## Computed density of states near the Fermi level, mean nearest-neighbour distance and work function across films that contain silicon

Each of the 13 films that contain silicon in the table was calculated with r2SCAN in the unnamed plane-wave code, and the columns give the resulting density of states near the Fermi level, mean nearest-neighbour distance and work function.

\begin{tabular}{lrrrrr}
\hline
crystal & crystal structure & film & DOS within 0.2 eV of the Fermi level (states/eV per atom) & mean nearest-neighbour distance (Å) & work function (eV) \\
\hline
Co2PtIrSi4(010) & – & 12 Å, Ir at the surface & 0.291 & 2.270 & 4.86 \\
NiPtSi2(010) & Pmc2\_1 & 22.9 Å & 0.361 & 2.315 & 4.71 \\
Co2CuAuSi4(010) & – & 11 Å, Au at the surface & 0.501 & 2.297 & 4.22 \\
IrRuSi2(110) & P4/mmm & 10.5 Å & 0.324 & 2.457 & 4.80 \\
TiTaSi2Ge2(100) & C2 & 6.4 Å & 0.484 & 2.564 & 4.27 \\
ThOs2Si2(100) & I4/mmm & 8.4 Å & 0.631 & 2.506 & 4.32 \\
Hf3PdSi4(100) & – & 14 Å, Pd at the surface & 0.376 & 2.533 & 4.78 \\
ZrTiSi2(100) & P2\_1/m & 15.4 Å & 0.458 & 2.549 & 3.48 \\
MoSiGe(110) & I4mm & 11.6 Å & 0.436 & 2.563 & 4.13 \\
HfCoNiSi2(100) & I-4m2 & 3.7 Å & 0.543 & 2.233 & 4.44 \\
Pd5PtSi3(010) & Amm2 & 22.2 Å & 0.200 & 2.427 & 4.68 \\
MoSiC2(11-20) & P3m1 & 4.7 Å & 0.407 & 1.860 & 4.61 \\
Ti2CoNi2Si4(11-20) & P3m1 & 3.8 Å & 0.683 & 2.262 & 4.32 \\
\hline
\end{tabular}

Most crystals with a larger work function show a lower density of states near the Fermi level, although the pattern is not strict. Compare Ti2CoNi2Si4(11-20) and ZrTiSi2(100): the work function is 4.32 eV for Ti2CoNi2Si4(11-20) and 3.48 eV for ZrTiSi2(100), yet the density of states near the Fermi level of Ti2CoNi2Si4(11-20), 0.683 states/eV per atom, is higher than that of ZrTiSi2(100), 0.458 states/eV per atom. A further exception is HfCoNiSi2(100), which has a larger work function than MoSiGe(110) (4.44 eV against 4.13 eV) but a higher density of states near the Fermi level (0.543 states/eV per atom against 0.436 states/eV per atom). TiTaSi2Ge2(100) and Ti2CoNi2Si4(11-20) have nearly the same work function, 4.27 eV and 4.32 eV, but clearly different density of states near the Fermi level: 0.484 states/eV per atom against 0.683 states/eV per atom. For the 3 crystals that contain titanium, the mean work function comes to 4.02 eV. The remaining crystals average 4.55 eV.